Listed are 8 crystals that contain platinum with their volume per atom, formation energy and density, as calculated with PBE in VASP.

| crystal | volume per atom (Å³) | formation energy (eV/atom) | density (g/cm³) |
|---|---|---|---|
| ZrTi2PtSi4 (Pm) | 15.6 | -0.63 | 6.57 |
| PdPtAsI (P3m1) | 21.6 | -0.08 | 9.66 |
| CoPtSeO (R3m) | 14.2 | -0.31 | 10.19 |
| NiPtRu2Ge4 (Pm) | 15.2 | -0.33 | 10.22 |
| Al5Co2Pt3 (C2/m) | 13.6 | -0.80 | 10.27 |
| MnNi6Pt (P4/mmm) | 11.8 | -0.08 | 10.59 |
| Fe2NiPt (P4/mmm) | 12.7 | -0.12 | 11.91 |
| VPtIrRe (Pmm2) | 14.4 | -0.41 | 17.99 |

Averaged over the 3 crystals that contain nickel, the formation energy is -0.18 eV/atom, compared with -0.45 eV/atom for the rest. No consistent connection between formation energy and volume per atom appears in the table.